Calculations with PBE in SIESTA 5.4.2 gave the band gap and ionisation energy of the 11 films with (110) faces in this table.

| crystal | crystal structure | film | band gap (eV) | ionisation energy (eV) |
|---|---|---|---|---|
| NaFeF3(110) | Cmcm | 9.0 Å | 0.210 | 3.8 |
| LiH(110) | rock salt | 18.3 Å | 2.951 | 4.2 |
| Ge(110) | Ia-3 | 7.5 Å, H-capped | 0.552 | 4.5 |
| VNiSi(110) | half-Heusler | 7.8 Å | 0.000 | 4.5 |
| SiSn(110) | zinc blende | 10.6 Å, H-capped | 1.001 | 4.5 |
| GaCuS2(110) | I-42d | 7.6 Å | 1.586 | 5.4 |
| LiSi2N3(110) | Cmc2_1 | 9.2 Å | 3.640 | 5.4 |
| CdS(110) | zinc blende | 10.5 Å | 1.721 | 5.9 |
| SrCl2(110) | fluorite | 12.2 Å | 4.838 | 6.0 |
| BN(110) | zinc blende | 16.6 Å | 2.523 | 6.7 |
| SiGeO4(110) | C222_1 | 5.1 Å | 4.213 | 8.4 |

Where the band gap is larger, the ionisation energy tends to be higher as well. Compare LiH(110) and GaCuS2(110): LiH(110) has the larger band gap (2.951 eV, 1.586 eV), but the lower ionisation energy (4.2 eV, 5.4 eV). SrCl2(110) has the largest band gap in the table, 4.838 eV. VNiSi(110) has the smallest band gap, 0.000 eV.